Using GPAW 26.7.0 with HSE06@PBE, we obtained the band gap, ionisation energy and electron affinity of 7 films that contain nitrogen, listed in the table below. Structures used here come from earlier relaxations with PBE.

```
crystal         crystal structure                     film  band gap (eV)  ionisation energy (eV)  electron affinity (eV)
AlN(0001)                       –  15 Å, Al at the surface            4.4                    6.03                    1.67
YAl3N4(100)                  C2/m                   19.8 Å            2.2                    4.41                    2.20
Si2N2O(010)                Cmc2_1                   11.1 Å            4.5                    7.52                    2.99
BN(110)               zinc blende                   10.3 Å            4.0                    7.56                    3.60
Ga3AlN4(11-20)               P3m1                    4.8 Å            2.5                    6.37                    3.84
Al2InN3(11-20)               P3m1                    4.9 Å            1.8                    5.90                    4.07
ZnGeN2(010)                Pna2_1                   16.2 Å            2.8                    6.96                    4.12
```

The ionisation energy and the band gap tend to move together. Where the ionisation energy is higher, the band gap is mostly larger too. ZnGeN2(010) and AlN(0001) go against this tendency. ZnGeN2(010) has the higher ionisation energy (6.96 eV against 6.03 eV), yet its band gap, 2.8 eV, is smaller than that of AlN(0001), 4.4 eV. At the top of the ionisation energy range stands BN(110) with 7.56 eV. At the bottom stands YAl3N4(100) with 4.41 eV.